Computed bulk modulus, Young's modulus and mean nearest-neighbour distance in crystals that contain silicon

For 6 crystals that contain silicon, we collect here the bulk modulus, Young's modulus and mean nearest-neighbour distance as obtained from CHGNet 0.3.0 calculations carried out in the chgnet package.

| crystal | structure | bulk modulus (GPa) | Young's modulus (GPa) | mean nearest-neighbour distance (Å) |
|---|---|---|---|---|
| Hf2WSiO8 | P2 | 195.66 | 162.11 | 1.92 |
| Si3N4 | P6_3/m | 191.95 | 239.20 | 1.74 |
| OsSi | P2_13 | 189.55 | 65.91 | 2.41 |
| ZnSiN2 | P3m1 | 151.89 | 131.43 | 1.80 |
| Y2Si2O7 | C2/m | 135.37 | 134.76 | 1.76 |
| SiGe | rock salt | 98.30 | 61.73 | 2.60 |

A higher Young's modulus generally goes along with a smaller mean nearest-neighbour distance in this set. Not every pair follows this pattern. Although Hf2WSiO8 has a higher Young's modulus than ZnSiN2, 162.11 GPa versus 131.43 GPa, its mean nearest-neighbour distance of 1.92 Å is larger than that of ZnSiN2, which is 1.80 Å.